# A look at the maximum atomic spin moment, substitution energy and gap between filled and empty levels of point defects in crystals that contain vanadium

Here are 7 point defects in crystals that contain vanadium, each with its maximum atomic spin moment, substitution energy and gap between filled and empty levels. None of these numbers is measured. They come from PBEsol calculations that I ran in VASP.

```
crystal   crystal structure                      defect  max. spin moment of an atom (μB)  substitution energy (eV)  gap between filled and empty levels (eV)
VZn2BAs4                I-4  Ge-doped, cell of 32 atoms                              0.30                      -0.7                                       0.0
CaV2O6                 C2/m  Ti-doped, cell of 27 atoms                              0.36                       0.8                                       0.2
VTl3S4                I-43m   I-doped, cell of 32 atoms                              0.78                       0.7                                       0.0
Hf2TiVO8                 Pm  Cl-doped, cell of 24 atoms                              1.60                       2.6                                       0.1
VPbO3                  P4mm   H-doped, cell of 30 atoms                              1.62                       3.8                                       0.0
MgVCrO4                Imma   P-doped, cell of 28 atoms                              2.52                       2.7                                       0.0
Mg2VBr6               P-31m  Cd-doped, cell of 27 atoms                              2.58                       2.0                                       0.9
```

H-doped VPbO3 has the highest substitution energy here (3.8 eV), while Ge-doped VZn2BAs4 sits at the other end with -0.7 eV. The maximum atomic spin moment and the substitution energy largely move in step: the larger the one, the higher the other, as a rule. Cd-doped Mg2VBr6 and H-doped VPbO3 break the pattern. With 2.58 μB, Cd-doped Mg2VBr6 has the larger maximum atomic spin moment (against 1.62 μB for H-doped VPbO3), while its substitution energy of 2.0 eV is lower than the 3.8 eV of H-doped VPbO3. Splitting the table in two, I get a mean substitution energy of 2.5 eV for the 4 crystals that contain oxygen and of 0.7 eV for the rest. These are neutral defects, with energies counted for atoms exchanged with the pure elements.